**Calculated density and lattice parameter a for crystals of space group P4/nmm that contain copper**

The table below lists the density and lattice parameter a of 7 crystals of space group P4/nmm that contain copper, all calculated with HSE06 in the unnamed plane-wave code.

| crystal | density (g/cm³) | a (Å) |
|---|---|---|
| TiCu | 6.492 | 3.107 |
| AlCu2 | 6.229 | 3.628 |
| Cu2Ag | 8.934 | 3.629 |
| ZrCuGe2 | 7.562 | 3.788 |
| InCu2 | 8.364 | 3.832 |
| Cu2Sn | 8.478 | 3.899 |
| SrCuSeF | 5.616 | 4.070 |

As far as this table goes, knowing the density of a crystal tells one little about its lattice parameter a. Of the crystals listed, SrCuSeF has the largest lattice parameter a, at 4.070 Å, whilst TiCu has the smallest, at 3.107 Å.